Calculated values (r2SCAN+D3(BJ), VASP 6.6.1) of the volume per atom and lattice parameter c are tabulated for 8 crystals of the NiAs type.

<table>
<tr><th>crystal</th><th>volume per atom (Å³)</th><th>c (Å)</th></tr>
<tr><td>GeC</td><td>10.351</td><td>5.16</td></tr>
<tr><td>GaS</td><td>17.648</td><td>6.43</td></tr>
<tr><td>CuSn</td><td>18.253</td><td>4.98</td></tr>
<tr><td>AsS</td><td>18.355</td><td>7.10</td></tr>
<tr><td>GaSe</td><td>20.403</td><td>6.67</td></tr>
<tr><td>AuSn</td><td>22.449</td><td>5.55</td></tr>
<tr><td>GaTe</td><td>24.966</td><td>7.05</td></tr>
<tr><td>InTe</td><td>29.983</td><td>7.59</td></tr>
</table>

A tendency is seen for the volume per atom to be larger in crystals whose lattice parameter c is larger. Against the tendency, the volume per atom of AsS is smaller than that of AuSn (18.355 Å³ against 22.449 Å³), although AsS has the larger lattice parameter c (7.10 Å against 5.55 Å).